# Crystals of two elements: calculated volume per atom, Fermi velocity and density

For 13 crystals of two elements, the volume per atom, Fermi velocity and density were calculated with PBE in VASP. The results are given in the following table.

\begin{tabular}{lrrr}
\hline
crystal & volume per atom (Å³) & mean Fermi velocity (×10⁵ m/s) & density (g/cm³) \\
\hline
LiHg (WC type) & 20.59 & 9.23 & 8.368 \\
TiGa2 (P6/mmm) & 15.97 & 2.66 & 6.491 \\
TcN (rock salt) & 9.94 & 4.04 & 9.351 \\
CuO (zinc blende) & 11.62 & 2.69 & 5.682 \\
LiAg (WC type) & 16.70 & 9.93 & 5.707 \\
Al3In (Pmmm) & 19.60 & 11.73 & 4.145 \\
CuSe (P4\_2/mmc) & 21.67 & 7.18 & 5.462 \\
LaGa2 (P6/mmm) & 24.12 & 4.77 & 6.387 \\
Rh2Ir (CdI2 type) & 14.19 & 5.16 & 15.522 \\
Fe3Co (R-3m) & 10.78 & 2.53 & 8.721 \\
YNi (CsCl type) & 19.39 & 6.32 & 6.320 \\
AlIn (rock salt) & 24.35 & 12.85 & 4.835 \\
CrN (WC type) & 8.06 & 3.29 & 6.796 \\
\hline
\end{tabular}

A tendency is apparent: where the volume per atom is larger, the Fermi velocity is usually higher as well. One exception is LaGa2, compared with LiAg. Although the volume per atom of LaGa2 is larger (24.12 Å³ against 16.70 Å³), its Fermi velocity (4.77 ×10⁵ m/s) is lower than that of LiAg (9.93 ×10⁵ m/s). A further exception concerns TiGa2 and TcN: TiGa2 has the larger volume per atom (15.97 Å³ against 9.94 Å³), yet its Fermi velocity (2.66 ×10⁵ m/s) is lower than that of TcN (4.04 ×10⁵ m/s). PBE usually gives volumes slightly larger than measured, and therefore densities slightly too low.